Crystals of three elements compared by effective electron mass, elastic constant C12 and minimum direct gap

VASP calculations with r2SCAN+rVV10 gave the effective electron mass, elastic constant C12 and minimum direct gap of the 13 crystals of three elements in the table.

```
crystal   structure  electron mass (mₑ)  C12 (GPa)  minimum direct gap (eV)
SnPbBr4        R-3m                 0.5         14                      2.5
As2Te2Se       R-3m                 0.1         23                      0.6
Ge3Te2Se       P3m1                 0.2         24                      0.7
InGeTe3       P-31m                 0.4         26                      1.0
CaH2O2        P-3m1                 0.5         38                      4.9
MgH2O2        P-3m1                 0.4         52                      5.3
CdH2O2        P-3m1                 0.3         61                      2.6
TiSiC2        P-4m2                 0.5         64                      0.8
LaHS         P4/nmm                 0.4         68                      0.3
Au4BrN        P-43m                 0.5         75                      1.2
Si3SnO6          R3                 1.4         89                      2.3
GaInN2         R-3m                 0.3        159                      1.2
SiSnC2        P-6m2                 0.3        182                      0.9
```

SiSnC2 has the highest elastic constant C12 in the table (182 GPa), and SnPbBr4 has the lowest elastic constant C12 (14 GPa). Here the effective electron mass gives no clear indication of the elastic constant C12. Averaged over the 3 crystals that contain silicon, the elastic constant C12 is 112 GPa, against 54 GPa for the rest.